The table below lists the change in volume per atom and substitution energy of 7 magnesium-doped crystals that contain oxygen, all calculated with SevenNet-0 in SevenNet 0.13.0.

\begin{tabular}{lrrrr}
\hline
crystal & crystal structure & defect & change in volume (\%) & substitution energy (eV) \\
\hline
ScB3O6 & C2 & Mg-doped, cell of 40 atoms & 0.1 & 3.3 \\
BaTiO3 & R3m & Mg-doped, cell of 45 atoms & -1.1 & 2.5 \\
LiNbO3 & R3c & Mg-doped, cell of 40 atoms & 0.5 & -1.3 \\
GaInCu2O4 & P-3m1 & Mg-doped, cell of 32 atoms & 1.0 & -1.6 \\
YAgO2 & P6\_3/mmc & Mg-doped, +1.2\% biaxial strain in the (0001) plane, cell of 32 atoms & -0.4 & -2.5 \\
InGaZnO4 & R3m & Mg-doped, cell of 49 atoms & -0.1 & -2.5 \\
ZnAl2O4 & spinel & Mg-doped, cell of 28 atoms & -0.1 & -2.5 \\
\hline
\end{tabular}

There is no clear trend linking substitution energy to change in volume per atom among these crystals. All defects here are neutral. Their energies are for atoms exchanged with the pure elements.